This table contains 7 crystals of three elements and their net spin moment per atom and degree of spin polarisation near the Fermi level, each calculated with PBEsol in VASP. All structures were relaxed with LDA before these calculations.

| crystal | structure | net moment per atom (μB) | degree of spin polarisation (%) |
|---|---|---|---|
| MnFe2Si | Heusler | 0.750 | 98 |
| Fe3CoB2 | Fmm2 | 0.930 | 2 |
| Co2Ni2Cu | R3m | 0.841 | 68 |
| Fe2Co3Ni3 | P-4m2 | 1.462 | 42 |
| MnCdTe2 | P-3m1 | 1.131 | 11 |
| CrFePd6 | I4mm | 0.819 | 23 |
| NaFeO2 | R-3m | 0.250 | 100 |

In most cases, a higher degree of spin polarisation near the Fermi level goes with a smaller net spin moment per atom. The tendency does not hold for Fe2Co3Ni3 and Fe3CoB2. Although Fe2Co3Ni3 has the higher degree of spin polarisation near the Fermi level, 42 % compared with 2 %, its net spin moment per atom of 1.462 μB is larger than the 0.930 μB of Fe3CoB2. At 100 %, the degree of spin polarisation near the Fermi level of NaFeO2 is the highest in the set. That of Fe3CoB2, 2 %, is the lowest.